### Change in volume per atom, density of states near the Fermi level and distance to the site's neighbours of point defects in crystals that contain sulfur, computed values

For 7 point defects in crystals that contain sulfur, the change in volume per atom, density of states near the Fermi level and distance to the site's neighbours given here were obtained from optB88-vdW calculations carried out with CP2K.

| crystal | crystal structure | defect | change in volume (%) | DOS within 0.4 eV of the Fermi level (states/eV per atom) | mean distance to neighbours (Å) |
|---|---|---|---|---|---|
| HfWTe3S | P3m1 | V-doped, cell of 24 atoms | −2.27 | 0.51 | 2.4996 |
| NbMoS4 | P-6m2 | Re-doped, +3% biaxial strain in the (0001) plane, cell of 24 atoms | −0.83 | 0.46 | 2.4316 |
| TaWS4 | P-6m2 | Nb-doped, cell of 24 atoms | 1.17 | 0.45 | 2.4851 |
| ReWMo2S8 | Pmm2 | 6.25% P | −1.18 | 0.30 | 2.4505 |
| TaNbS8 | P422 | 12.5% Se | 2.66 | 0.25 | 2.3718 |
| Pt4Se7S | Pm | 14.3% As | −3.73 | 0.25 | 2.5473 |
| Ir3S8 | R-3 | P-doped, cell of 33 atoms | −0.48 | 0.15 | 2.3294 |

The distance to the site's neighbours is largest for Pt4Se7S with 14.3% As, at 2.5473 Å, and smallest for P-doped Ir3S8, at 2.3294 Å. There is a general tendency for the distance to the site's neighbours to be smaller in crystals whose change in volume per atom is larger. The tendency does not hold for every pair. Nb-doped TaWS4 has the larger change in volume per atom (1.17 % against −0.83 % for Re-doped NbMoS4), yet its distance to the site's neighbours of 2.4851 Å is larger than that of Re-doped NbMoS4, at 2.4316 Å.